The distance to the site's neighbours, change in volume per atom and substitution energy of hafnium-doped crystals that contain phosphorus

The distance to the site's neighbours, change in volume per atom and substitution energy of 13 hafnium-doped crystals that contain phosphorus were computed with r2SCAN. VASP was used for all runs, and the table shows the results.

```
crystal    crystal structure                      defect  mean distance to neighbours (Å)  change in volume (%)  substitution energy (eV)
CoWP                    Pnma  Hf-doped, cell of 24 atoms                            2.780                 1.164                    -2.029
TaNbP2                    C2  Hf-doped, cell of 36 atoms                            2.576                 0.581                    -0.410
TaNbAsP                   Pc  Hf-doped, cell of 32 atoms                            2.615                 0.723                    -0.310
ScP                rock salt  Hf-doped, cell of 32 atoms                            2.631                -0.653                     0.184
YP5                   P2_1/m  Hf-doped, cell of 36 atoms                            2.833                -2.656                     1.689
TaNbP4                    Cm  Hf-doped, cell of 36 atoms                            2.802                 0.606                    -0.010
TaNbMo2P4               Amm2  Hf-doped, cell of 24 atoms                            2.555                 1.819                    -1.387
Nb2AsP                    Cm  Hf-doped, cell of 24 atoms                            2.625                 1.007                    -0.254
Ca2Cu6P5              I4/mmm  Hf-doped, cell of 26 atoms                            3.080                -0.866                     2.300
NbP                   I4_1md  Hf-doped, cell of 36 atoms                            2.582                 0.705                    -0.251
InP              zinc blende  Hf-doped, cell of 32 atoms                            2.516                 0.212                     0.243
TaP                   I4_1md  Hf-doped, cell of 36 atoms                            2.570                 0.606                    -0.437
YCuAsP                P4/nmm  Hf-doped, cell of 32 atoms                            2.956                -1.679                     1.219
```

In general, a higher substitution energy goes with a smaller change in volume per atom. Compare Hf-doped Nb2AsP with Hf-doped TaP. The substitution energy is -0.254 eV for Hf-doped Nb2AsP and -0.437 eV for Hf-doped TaP. The change in volume per atom is 1.007 % for Hf-doped Nb2AsP and 0.606 % for Hf-doped TaP, so it is larger for the crystal with the higher substitution energy. The defects are neutral. Their energies are for atoms exchanged with the pure elements.